For 12 crystals that contain tungsten, the mean nearest-neighbour distance and density were calculated with LDA, using Quantum ESPRESSO 7.5, and are collected in the table below. Of the listed quantities, the mean atomic mass is the one that does not depend on the calculations, since the formula determines it.

```json
[
  {"crystal": "WSi3C4", "structure": "P3m1", "mean nearest-neighbour distance (Å)": 1.89, "density (g/cm³)": 6.117, "mean atomic mass (u)": 40},
  {"crystal": "WClO2", "structure": "P4/mmm", "mean nearest-neighbour distance (Å)": 2.01, "density (g/cm³)": 6.155, "mean atomic mass (u)": 63},
  {"crystal": "Zn6WO8", "structure": "Fm-3m", "mean nearest-neighbour distance (Å)": 2.07, "density (g/cm³)": 7.476, "mean atomic mass (u)": 47},
  {"crystal": "WMo3Se8", "structure": "P-6m2", "mean nearest-neighbour distance (Å)": 2.50, "density (g/cm³)": 7.885, "mean atomic mass (u)": 92},
  {"crystal": "TiNb2WC4", "structure": "P3m1", "mean nearest-neighbour distance (Å)": 2.07, "density (g/cm³)": 7.994, "mean atomic mass (u)": 58},
  {"crystal": "WSi2", "structure": "fluorite", "mean nearest-neighbour distance (Å)": 2.51, "density (g/cm³)": 8.179, "mean atomic mass (u)": 80},
  {"crystal": "WTeS", "structure": "F-43m", "mean nearest-neighbour distance (Å)": 2.50, "density (g/cm³)": 8.902, "mean atomic mass (u)": 114},
  {"crystal": "WPb3O6", "structure": "Fm-3m", "mean nearest-neighbour distance (Å)": 2.17, "density (g/cm³)": 9.802, "mean atomic mass (u)": 90},
  {"crystal": "WC", "structure": "P6_3mc", "mean nearest-neighbour distance (Å)": 2.05, "density (g/cm³)": 13.934, "mean atomic mass (u)": 98},
  {"crystal": "WMo", "structure": "Fd-3m", "mean nearest-neighbour distance (Å)": 2.70, "density (g/cm³)": 15.249, "mean atomic mass (u)": 140},
  {"crystal": "W4N3", "structure": "I4/mmm", "mean nearest-neighbour distance (Å)": 2.11, "density (g/cm³)": 17.153, "mean atomic mass (u)": 111},
  {"crystal": "IrW", "structure": "P4/nmm", "mean nearest-neighbour distance (Å)": 2.68, "density (g/cm³)": 21.289, "mean atomic mass (u)": 188}
]
```

Of the crystals in the table, IrW has the highest density (21.289 g/cm³) and WSi3C4 has the lowest density (6.117 g/cm³). On the whole, the mean atomic mass and the density rise together: where the mean atomic mass is higher, the density is mostly higher too. An exception can be seen in WMo3Se8 and WSi2. With a mean atomic mass of 92 u against 80 u, WMo3Se8 has the higher mean atomic mass, and still its density is lower: 7.885 g/cm³ against 8.179 g/cm³ for WSi2. Although the atoms of WMo3Se8 are heavier, WMo3Se8 is the less dense of the two, because its atoms take up more room: 19.37 Å³ per atom against 16.24 Å³ for WSi2.